## Values of Fermi velocity and lattice parameter a for crystals of the WC type

The table below holds the Fermi velocity and lattice parameter a of 6 crystals of the WC type. All values were calculated with PW91 in Quantum ESPRESSO 7.5.

```
crystal  mean Fermi velocity (×10⁵ m/s)   a (Å)
VN                                 2.42  2.7405
HfN                                3.35  3.0980
TaP                                4.08  3.3243
AuPt                               6.82  2.8234
WN                                 7.01  2.8679
SiC                               10.65  2.8681
```

The lattice parameter a does not follow the Fermi velocity in any clear way here. The lattice parameter a of TaP, 3.3243 Å, is the largest in the table, and that of VN, 2.7405 Å, is the smallest.